## Values of outward shift of the neighbours, maximum shift of a host atom and maximum gap near the Fermi level for point defects in crystals that contain indium

The outward shift of the neighbours, maximum shift of a host atom and maximum gap near the Fermi level shown here for 9 point defects in crystals that contain indium come from PBEsol calculations run in VASP 6.6.1.

```
crystal     crystal structure                                                                                         defect  mean outward shift of neighbours (Å)  max. shift of a host atom (Å)  max. gap near the Fermi level (eV)
Al2GaInSb4              I-42m                                                            Ga-on-Al antisite, cell of 32 atoms                                 -0.01                          0.014                                0.48
ScAlIn2O6                  R3                                              Sc-on-In antisite (site 1 of 2), cell of 40 atoms                                 -0.05                          0.062                                3.01
InSb3Te6                    –                                       Te-on-Sb antisite (site 1 of 3), sheet, cell of 20 atoms                                  0.02                          0.090                                0.25
InP               zinc blende                                                             P-on-In antisite, cell of 32 atoms                                 -0.12                          0.122                                0.38
Ga3InN4                  P3m1                                                      N vacancy (site 3 of 4), cell of 31 atoms                                 -0.03                          0.139                                0.68
GaInN2                   P3m1  N vacancy (next to 1 Ga and 3 In), +1.5% biaxial strain in the (0001) plane, cell of 31 atoms                                 -0.04                          0.167                                0.93
Al5InP6                  C222                                              In-on-P antisite (next to 4 Al), cell of 24 atoms                                  0.22                          0.249                                0.27
Ga2In2SbP3               Cmm2                                                            Sb-on-Ga antisite, cell of 32 atoms                                  0.20                          0.380                                0.30
Al2InP3                  Imm2                                            P vacancy (next to 2 Al and 2 In), cell of 29 atoms                                 -0.21                          0.482                                0.92
```

The outward shift of the neighbours ranges from -0.21 Å for the P vacancy in Al2InP3 up to 0.22 Å for the In-on-P antisite in Al5InP6. Crystals with a larger outward shift of the neighbours tend to have a smaller maximum gap near the Fermi level. The Sc-on-In antisite in ScAlIn2O6 and the P vacancy in Al2InP3 go against the trend. With -0.05 Å against -0.21 Å, the Sc-on-In antisite in ScAlIn2O6 has the larger outward shift of the neighbours, yet its maximum gap near the Fermi level of 3.01 eV is larger than the 0.92 eV of the P vacancy in Al2InP3. The N vacancy in Ga3InN4 and the P-on-In antisite in InP also go against the trend. The N vacancy in Ga3InN4 has the larger outward shift of the neighbours (-0.03 Å against -0.12 Å), yet its maximum gap near the Fermi level is larger (0.68 eV against 0.38 eV).